# Computed mean nearest-neighbour distance and surface energy of films with (11-20) faces

The table lists the mean nearest-neighbour distance and surface energy of 13 films with (11-20) faces. All values were calculated with PET-MAD-S 1.6 in UPET 0.3.1.

| crystal | crystal structure | film | mean nearest-neighbour distance (Å) | surface energy (J/m²) |
|---|---|---|---|---|
| MoC(11-20) | WC type | 8.7 Å | 2.111 | 3.48 |
| Ca2N(11-20) | R-3m | 5.4 Å | 2.227 | 0.97 |
| LiGaS2(11-20) | P3m1 | 7.6 Å | 2.228 | 0.30 |
| Ga3AsP2(11-20) | P3m1 | 7.7 Å | 2.351 | 0.78 |
| Zn4TeSe2S(11-20) | P3m1 | 4.1 Å | 2.357 | 0.29 |
| AlAs(11-20) | wurtzite | 12.0 Å | 2.431 | 0.77 |
| LaNi2Si(11-20) | R-3m | 8.0 Å | 2.447 | 1.52 |
| Hf2AsP(11-20) | P6_3/mmc | 7.4 Å | 2.535 | 1.83 |
| Cd2TeS(11-20) | R3m | 8.7 Å | 2.575 | 0.27 |
| In5Sb2As2P(11-20) | R3m | 6.7 Å | 2.659 | 0.55 |
| BaAgAs(11-20) | P6_3/mmc | 6.8 Å | 2.807 | 0.81 |
| LaHg2(11-20) | P6/mmm | 7.5 Å | 3.129 | 0.79 |
| Lu(11-20) | hcp | 6.9 Å | 3.312 | 1.26 |

Knowing the surface energy of a crystal here does not help predict its mean nearest-neighbour distance. A similar surface energy does not mean a similar mean nearest-neighbour distance. Ga3AsP2(11-20) and LaHg2(11-20) have 0.78 J/m² and 0.79 J/m², but 2.351 Å and 3.129 Å. The largest mean nearest-neighbour distance belongs to Lu(11-20) (3.312 Å). The smallest mean nearest-neighbour distance belongs to MoC(11-20) (2.111 Å).